A comparison of effective electron mass and Young's modulus among crystals that contain germanium

The table below lists the effective electron mass and Young's modulus of 15 crystals that contain germanium, all calculated with GFN1-xTB in tblite.

```
crystal      structure  electron mass (mₑ)  Young's modulus (GPa)
Si4Ge5Sn           I-4               0.319                   94.2
Si5Ge6Sn            C2               0.338                   93.7
GeC           wurtzite               0.347                  266.8
GeSiC2           P-4m2               0.384                  303.2
Ge5PbC6           P3m1               0.393                  236.5
Si9GePb2C12       P3m1               0.500                  289.5
SiGe3C4          P-43m               0.518                  284.7
Si4GePbN8          R3m               0.520                  345.4
Ge3C5            P-43m               0.765                  349.9
SiGeC6           P-4m2               0.780                  510.5
HfSi4GeN8          R3m               1.317                  342.1
Si4GePbN8           Pm               1.528                  166.2
TiGe3C4           P3m1               2.033                  200.9
TiSi4GeN8          I-4               4.061                  202.0
ZrSi4GeN8          I-4               4.130                  141.1
```

No clear relation between the Young's modulus and the effective electron mass is apparent in this table.